This table holds density of states near the Fermi level and work function for 17 films that contain nickel, each obtained from PBE calculations run in CP2K. All geometries come from a prior relaxation with PBEsol.

| crystal | crystal structure | film | DOS within 0.2 eV of the Fermi level (states/eV per atom) | work function (eV) |
|---|---|---|---|---|
| CaNi2P2(100) | I4/mmm | 3.9 Å | 0.30 | 3.748 |
| NiBi(10-10) | NiAs type | 10.7 Å | 0.68 | 4.130 |
| Al3NiRu(100) | I4mm | 7.6 Å | 0.51 | 4.206 |
| MnNi2Sn(110) | Heusler | 6.3 Å | 0.57 | 4.275 |
| CoNiO2(11-20) | R-3m | 7.0 Å | 0.70 | 4.339 |
| Zn4Ni3Ag(010) | Cmmm | 12.0 Å | 0.43 | 4.446 |
| CoNiSi(010) | Pnma | 3.6 Å | 1.43 | 4.494 |
| AlNi2As(010) | Pmc2_1 | 5.6 Å | 0.58 | 4.606 |
| TiNiSi(100) | Pnma | 6.1 Å | 0.76 | 4.643 |
| Ni6Cu2AuSn3(10-10) | P-3m1 | 7.3 Å | 0.71 | 4.682 |
| Al2NiPt(100) | P2_1 | 4.7 Å | 0.56 | 4.738 |
| NiSi(100) | Pnma | 10.3 Å | 0.40 | 4.758 |
| TiNiSi2(100) | Pmmn | 3.8 Å | 0.75 | 4.780 |
| CoNiSi2(001) | P2_1 | 13.3 Å | 0.48 | 4.822 |
| Al3NiRu2(010) | Cmmm | 12.3 Å | 0.41 | 4.858 |
| NiPtGe2(010) | P2_1/m | 3.6 Å | 0.50 | 4.859 |
| NiPt5SiGe3(010) | Amm2 | 6.9 Å | 0.46 | 4.872 |

- Of all entries, NiPt5SiGe3(010) reaches the largest work function (4.872 eV), while CaNi2P2(100) has the smallest (3.748 eV).
- Sorting by work function gives no recognizable pattern in density of states near the Fermi level.
- For the remaining entries the mean work function is 4.485 eV, against 4.823 eV for the 3 that contain platinum.